Below are the Young's modulus and maximum zone-centre phonon frequency without LO shift of 9 crystals of space group Cmc2_1, all calculated in UPET at the PET-MAD-S 1.6 level.

| crystal | Young's modulus (GPa) | max. phonon at Γ, no LO shift (cm⁻¹) |
|---|---|---|
| WAs2 | 255.1 | 288.0 |
| Si2As2O | 76.1 | 894.9 |
| Mg2AsN3 | 195.0 | 841.4 |
| Si2P2O | 90.3 | 910.3 |
| GeSn3C2 | 132.4 | 597.0 |
| In3As2P | 71.9 | 311.4 |
| Ag2SnSeS2 | 25.6 | 346.9 |
| CsLaCdN2 | 67.2 | 498.2 |
| SrZnF4 | 75.2 | 486.8 |

The Young's modulus ranges from 25.6 GPa for Ag2SnSeS2 to 255.1 GPa for WAs2. No clear link between maximum zone-centre phonon frequency without LO shift and Young's modulus appears in these values. For the 4 crystals that contain arsenic, the Young's modulus averages 149.5 GPa. For the others it averages 78.1 GPa.